We report the volume per atom and transverse speed of sound of 7 crystals that contain platinum, calculated at the PBEsol level with VASP 6.6.1.

```
crystal                volume per atom (Å³)  transverse speed of sound (km/s)
AlPt5P (P4/mmm)                        14.8                              2.27
AlCuPt (Imm2)                          13.4                              2.36
PdPtAs4 (P-1)                          19.5                              2.37
LiPt2 (cubic Laves)                    16.5                              2.46
MgPt2W (P4/mmm)                        15.3                              2.59
ZrPtSi (half-Heusler)                  18.7                              2.69
CoNiPt (P3m1)                          12.3                              2.86
```

We find the smallest volume per atom for CoNiPt, 12.3 Å³, and the largest for PdPtAs4, 19.5 Å³. The tabulated values show no consistent link between transverse speed of sound and volume per atom. With a transverse speed of sound of 2.36 km/s, AlCuPt is close to PdPtAs4 (2.37 km/s). Their volumes per atom, however, are 13.4 Å³ and 19.5 Å³.